**Computed density and mean nearest-neighbour distance for crystals of space group Cm**

Below are 12 crystals of space group Cm. Their density and mean nearest-neighbour distance were calculated with PBEsol. The program was Quantum ESPRESSO 7.5. The mean atomic mass comes from the formula alone. No calculation was needed for it.

| crystal | density (g/cm³) | mean nearest-neighbour distance (Å) | mean atomic mass (u) |
|---|---|---|---|
| InAuPd3 | 12.928 | 2.7343 | 126.2 |
| WMo3N2 | 11.710 | 2.0851 | 83.3 |
| Au4As5P | 9.266 | 2.4066 | 119.3 |
| CdPbTe2 | 7.960 | 3.0602 | 143.7 |
| Zn3CdHg2O6 | 7.929 | 2.0333 | 67.1 |
| Hg5Se2S3 | 7.794 | 2.5650 | 125.7 |
| Pb4TeS3 | 6.543 | 2.8359 | 131.6 |
| Ba3SrCu4O8 | 5.817 | 2.0461 | 55.1 |
| Ba3TiAl2O8 | 5.211 | 1.9735 | 45.8 |
| Sc4AlInN6 | 5.125 | 2.1494 | 33.8 |
| AlB3As2P2 | 3.865 | 2.0534 | 33.9 |
| Sc3AlO6 | 3.565 | 1.9053 | 25.8 |

No crystal in the table has a mean nearest-neighbour distance above that of CdPbTe2, which is 3.0602 Å. No crystal has one below that of Sc3AlO6, which is 1.9053 Å. As a rule, a higher mean atomic mass goes with a larger mean nearest-neighbour distance in this table. An exception is Zn3CdHg2O6. Its mean atomic mass of 67.1 u is higher than the 33.8 u of Sc4AlInN6. Its mean nearest-neighbour distance of 2.0333 Å is smaller than the 2.1494 Å of Sc4AlInN6.